### Results for crystals of two elements: c-axis thermal expansion coefficient at 300 K, shear modulus and elastic constant C12

The table below lists c-axis thermal expansion coefficient at 300 K, shear modulus and elastic constant C12 for 7 crystals of two elements, all calculated with PBEsol in VASP.

```
crystal	c-axis thermal expansion coefficient at 300 K (×10⁻⁶/K)	shear modulus (GPa)	C12 (GPa)
Si3Sn (P-3m1)	3	41.5	52.6
Li3N (P6_3/mmc)	21	48.5	53.1
MoSi2 (P6_222)	5	159.0	80.6
Hf2Si (I4/mcm)	10	105.7	95.6
TiAs (NiAs type)	13	68.7	72.2
Al5W (P6_322)	9	103.4	70.5
BeS (wurtzite)	5	64.9	57.1
```

For the shear modulus, the extremes are MoSi2 (159.0 GPa) and Si3Sn (41.5 GPa). If you compare crystals two at a time, the one with the higher elastic constant C12 mostly also has the higher shear modulus. Look at Hf2Si and MoSi2 to see that the rule is not strict: Hf2Si has a higher elastic constant C12 (95.6 GPa against 80.6 GPa), but a lower shear modulus (105.7 GPa against 159.0 GPa).